Calculated values of the elastic constant C12 and Young's modulus are given below for 11 crystals of two elements. They were obtained with PBEsol, using VASP.

```
crystal    structure  C12 (GPa)  Young's modulus (GPa)
Ba2Sb         I4/mmm        9.1                   39.7
BaSi2          P-3m1       37.7                   93.5
CuBr        wurtzite       46.9                   35.5
Si3Ge5         P-43m       50.5                  134.5
Mg3P2          P-3m1       55.7                   78.3
TcO3       ReO3 type       58.9                  312.7
ZrTe         WC type       63.0                  157.5
CoRh2       fluorite      156.5                   94.9
Fe3Ge     Cu3Au type      187.4                  197.1
ScIr2    cubic Laves      188.5                  289.3
NbPd3         I4/mmm      200.3                  253.1
```

Of all entries, the elastic constant C12 of NbPd3 is the highest, with 200.3 GPa. The elastic constant C12 of Ba2Sb is the lowest, with 9.1 GPa. A tendency is seen for the Young's modulus to increase with the elastic constant C12: crystals with a higher elastic constant C12 mostly show a higher Young's modulus. An exception is provided by Fe3Ge and TcO3. The elastic constant C12 is higher for Fe3Ge, at 187.4 GPa compared with 58.9 GPa, yet the Young's modulus of Fe3Ge is lower, at 197.1 GPa compared with 312.7 GPa.